This record gives calculated volume per atom and density for 9 crystals that contain zirconium. The calculations were run in VASP 6.6.1 with PBEsol. The mean atomic mass was not a result of the calculations. It followed from the chemical formula.

| crystal | structure | volume per atom (Å³) | density (g/cm³) | mean atomic mass (u) |
|---|---|---|---|---|
| ZrPtGe | P4/nmm | 20.55 | 9.7 | 119.64 |
| ZrTiTaNiSi4 | Pm | 15.10 | 6.8 | 61.38 |
| ZrIn3CN3 | Pm-3m | 12.74 | 8.0 | 61.21 |
| LaZrNO2 | Pmma | 14.17 | 6.5 | 55.23 |
| ZrTiPt2Si2 | Pmn2_1 | 15.34 | 10.6 | 97.57 |
| Zr2Hf3N5 | Immm | 11.52 | 11.4 | 78.80 |
| Zr4HfN5 | I4/mmm | 11.71 | 8.7 | 61.34 |
| ZrTa6 | R-3 | 18.18 | 15.4 | 168.13 |
| ZrHfAlN3 | Imm2 | 10.66 | 8.8 | 56.45 |

As a rule, where the mean atomic mass was higher, the density was higher too. Against the tendency, ZrTiTaNiSi4 shows a higher mean atomic mass than ZrHfAlN3 (61.38 u vs. 56.45 u), while its density is lower (6.8 g/cm³ vs. 8.8 g/cm³). ZrTiTaNiSi4 came out less dense than ZrHfAlN3 despite heavier atoms. With density defined as mean atomic mass over volume per atom, this followed from its larger volume per atom, 15.10 Å³ compared with 10.66 Å³. The density was highest for ZrTa6 (15.4 g/cm³) and lowest for LaZrNO2 (6.5 g/cm³).